**Screening of crystals of space group P6_3/mmc by densities of states near the Fermi level**

This table brings together the densities of states near the Fermi level of 7 crystals of space group P6_3/mmc. The numbers come from calculations with AM05 in VASP. We took structures that had already been relaxed with PBEsol. The column with the mean atomic mass needs no calculation, since it follows from the chemical formula.

```
crystal  mean atomic mass (u)  DOS within 0.2 eV of the Fermi level (states/eV per atom)
CrMo2N                  64.48                                                        1.1
Fe2Pb                  106.30                                                        1.0
VMo2N                   64.21                                                        0.8
WMo2N                   97.44                                                        0.7
Au2Ge                  155.52                                                        0.3
Au2Si                  140.67                                                        0.3
InAu2                  169.59                                                        0.2
```

The density of states near the Fermi level and the mean atomic mass pull in opposite directions. A higher density of states near the Fermi level usually means a lower mean atomic mass. Not every crystal fits, though. CrMo2N has a density of states near the Fermi level of 1.1 states/eV per atom against 0.8 states/eV per atom for VMo2N, but its mean atomic mass, at 64.48 u, is higher than the 64.21 u of VMo2N. The mean density of states near the Fermi level is 0.3 states/eV per atom among the 3 crystals that contain gold and 0.9 states/eV per atom among the rest.